Listed below are 18 crystals of three elements with their maximum atomic spin moment and volume per atom. The values were calculated in VASP at the PBE level. The column of mean atomic mass was derived from the formulas alone.

<table>
<tr><th>crystal</th><th>mean atomic mass (u)</th><th>max. spin moment of an atom (μB)</th><th>volume per atom (Å³)</th></tr>
<tr><td>CaMnO3 (I4/mcm)</td><td>29</td><td>2.54</td><td>10.5</td></tr>
<tr><td>VCrO4 (Imma)</td><td>28</td><td>2.73</td><td>11.3</td></tr>
<tr><td>Mn7Zn5B3 (Pmma)</td><td>50</td><td>2.68</td><td>11.4</td></tr>
<tr><td>MnZnF4 (I4_1/a)</td><td>33</td><td>4.60</td><td>12.2</td></tr>
<tr><td>LiMnF3 (R-3c)</td><td>24</td><td>4.59</td><td>12.2</td></tr>
<tr><td>MgMn6P4 (Amm2)</td><td>43</td><td>1.99</td><td>12.3</td></tr>
<tr><td>LuV2Fe10 (Immm)</td><td>64</td><td>2.37</td><td>12.7</td></tr>
<tr><td>Nb2Ni3Si (P6_3/mmc)</td><td>65</td><td>0.05</td><td>13.1</td></tr>
<tr><td>Co2AgIr (P3m1)</td><td>104</td><td>1.75</td><td>13.7</td></tr>
<tr><td>Sc4Fe7P2 (Pbam)</td><td>49</td><td>2.16</td><td>14.1</td></tr>
<tr><td>InNi2Re (Heusler)</td><td>105</td><td>1.08</td><td>14.1</td></tr>
<tr><td>EuCo2Si2 (I4/mmm)</td><td>65</td><td>6.40</td><td>15.4</td></tr>
<tr><td>LaCo3Si (P4/nmm)</td><td>69</td><td>1.20</td><td>15.8</td></tr>
<tr><td>Lu4MnGa12 (Im-3m)</td><td>94</td><td>2.25</td><td>18.3</td></tr>
<tr><td>Hf3Co4Pb4 (Immm)</td><td>145</td><td>0.00</td><td>18.9</td></tr>
<tr><td>Ti4FePb2 (I4/mcm)</td><td>95</td><td>0.21</td><td>19.8</td></tr>
<tr><td>GdYAl4 (F-43m)</td><td>59</td><td>6.92</td><td>20.5</td></tr>
<tr><td>MgNiSe2 (Cm)</td><td>60</td><td>0.64</td><td>22.5</td></tr>
</table>

The largest volume per atom in the table, 22.5 Å³, was found for MgNiSe2. The smallest, 10.5 Å³, was found for CaMnO3. In most cases, a larger volume per atom went with a higher mean atomic mass. One counterexample was GdYAl4, whose volume per atom of 20.5 Å³ was larger than that of Co2AgIr, at 13.7 Å³. Its mean atomic mass, 59 u, was nevertheless lower than the 104 u found for Co2AgIr. A further exception was found for MgNiSe2 and InNi2Re: MgNiSe2 had the larger volume per atom (22.5 Å³ against 14.1 Å³), yet its mean atomic mass was lower than that of InNi2Re (60 u against 105 u). The 6 crystals that contain manganese had a mean volume per atom of 12.8 Å³, the others one of 16.0 Å³.